# Table of substitution energy, distance to the site's neighbours and change in volume per atom for point defects in crystals that contain gallium

This entry gives the calculated substitution energy, distance to the site's neighbours and change in volume per atom for 10 point defects in crystals that contain gallium, obtained with PET-MAD-S 1.6 in UPET.

```
crystal	crystal structure	defect	substitution energy (eV)	mean distance to neighbours (Å)	change in volume (%)
RbGaSbH	P3m1	Si-doped, cell of 36 atoms	1.628	2.4685	-1.57
MgGa3	P6_3/mmc	Cd-doped, cell of 24 atoms	0.735	2.9891	1.04
AlGaInSb3	P3m1	Zn-doped, +1% biaxial strain in the (0001) plane, cell of 24 atoms	0.305	2.6482	-1.15
GaTe	rock salt	Si-doped, cell of 54 atoms	0.929	2.8919	-0.18
GaCuSiSe4	I-4	Cd-doped, cell of 35 atoms	0.515	2.6199	1.38
GaInAsP	Pm	Si-doped, cell of 24 atoms	1.407	2.4788	-0.32
GaB3SbAs3	Pmm2	Zn-doped, cell of 32 atoms	-0.163	2.4395	2.68
GaSb	zinc blende	Cu-doped, cell of 32 atoms	1.059	2.5264	-1.15
Ga2AsP	Cm	Ge-doped, +2% biaxial strain in the (010) plane, cell of 32 atoms	1.052	2.4337	0.07
Ga2InAs3	Cm	Se-doped, +0.8% biaxial strain in the (10-10) plane, cell of 24 atoms	-0.182	2.6214	0.80
```

Zn-doped GaB3SbAs3 shows the largest change in volume per atom in the table, at 2.68 %, while Si-doped RbGaSbH shows the smallest change in volume per atom, at -1.57 %. As a rule, the substitution energy is lower where the change in volume per atom is larger, with some exceptions. Compared with Zn-doped AlGaInSb3, Ge-doped Ga2AsP has a larger change in volume per atom (0.07 % against -1.15 %) and still a substitution energy that is higher (1.052 eV against 0.305 eV). These energies describe neutral defects. The pure elements serve as the source and sink for exchanged atoms.